# Table of density of states near the Fermi level, density, lattice parameter c and mean nearest-neighbour distance for crystals of space group P6_222

The table holds calculated density of states near the Fermi level, density, lattice parameter c and mean nearest-neighbour distance for 13 crystals of space group P6_222. The method was r2SCAN, and the program was the unnamed code.

| crystal | DOS within 0.2 eV of the Fermi level (states/eV per atom) | density (g/cm³) | c (Å) | mean nearest-neighbour distance (Å) |
|---|---|---|---|---|
| WGe2 | 0.244 | 12.1 | 6.772 | 2.65 |
| MoC2 | 0.339 | 7.6 | 5.439 | 2.14 |
| TaGe2 | 0.341 | 11.3 | 6.741 | 2.66 |
| HfSn2 | 0.382 | 10.3 | 7.623 | 3.00 |
| TiGe2 | 0.422 | 6.8 | 6.793 | 2.67 |
| Al2Sn | 0.449 | 4.8 | 7.825 | 2.93 |
| WAs2 | 0.481 | 11.4 | 7.582 | 2.70 |
| VSi2 | 0.542 | 4.7 | 6.320 | 2.47 |
| NbPb2 | 0.564 | 12.1 | 7.624 | 3.00 |
| VGe2 | 0.577 | 7.5 | 6.562 | 2.58 |
| TaAl2 | 0.598 | 7.8 | 6.923 | 2.71 |
| NbGa2 | 0.608 | 7.7 | 6.820 | 2.68 |
| Al2W | 0.697 | 8.7 | 6.756 | 2.65 |

Of all the crystals, Al2W has the highest density of states near the Fermi level. It is 0.697 states/eV per atom. At the other end stands WGe2, with 0.244 states/eV per atom. Sort the crystals by density of states near the Fermi level. The density then rises and falls without a clear trend. A similar density of states near the Fermi level does not mean a similar density. MoC2 and TaGe2 show this. Their density of states near the Fermi level values are 0.339 states/eV per atom and 0.341 states/eV per atom. Their density values are 7.6 g/cm³ and 11.3 g/cm³. Split the table in two. The 3 crystals that contain aluminium have a mean density of states near the Fermi level of 0.581 states/eV per atom. The rest have 0.450 states/eV per atom.